**Calculated volume per atom and Young's modulus: crystals that contain phosphorus**

The volume per atom and Young's modulus in the following table are calculated values. They were obtained with PBE in CP2K for 11 crystals that contain phosphorus.

| crystal | structure | volume per atom (Å³) | Young's modulus (GPa) |
|---|---|---|---|
| TaP | WC type | 15.9 | 315 |
| AlBPN | Pmc2_1 | 11.7 | 227 |
| LiZnP | half-Heusler | 15.9 | 120 |
| HgSiPN | P3m1 | 17.8 | 109 |
| Al6SbAs3P2 | P31m | 23.6 | 100 |
| GaInP2 | P-4m2 | 23.8 | 98 |
| GaInP2 | P3m1 | 23.9 | 93 |
| AlGaSbP | Pmm2 | 25.3 | 92 |
| Sr6BiPN2 | Fm-3m | 27.8 | 91 |
| CaCd2P2 | P-3m1 | 22.8 | 86 |
| Al4AsPS3 | P-6m2 | 19.7 | 43 |

The Young's modulus and the volume per atom tend to move in opposite directions in this table, although not every pair of crystals follows the pattern. GaInP2 (P3m1) and Al4AsPS3 go against this tendency. The Young's modulus is 93 GPa for GaInP2 (P3m1) and 43 GPa for Al4AsPS3, so it is higher for GaInP2 (P3m1), but the volume per atom of GaInP2 (P3m1) is larger: 23.9 Å³ compared with 19.7 Å³. Likewise, GaInP2 (P-4m2) has a higher Young's modulus than CaCd2P2 (98 GPa and 86 GPa), although the volume per atom of GaInP2 (P-4m2), 23.8 Å³, is larger than the 22.8 Å³ found for CaCd2P2. The volume per atom ranges from 11.7 Å³ for AlBPN to 27.8 Å³ for Sr6BiPN2.

With PBE, calculated volumes tend to be slightly larger than measured ones, which makes the densities slightly too low.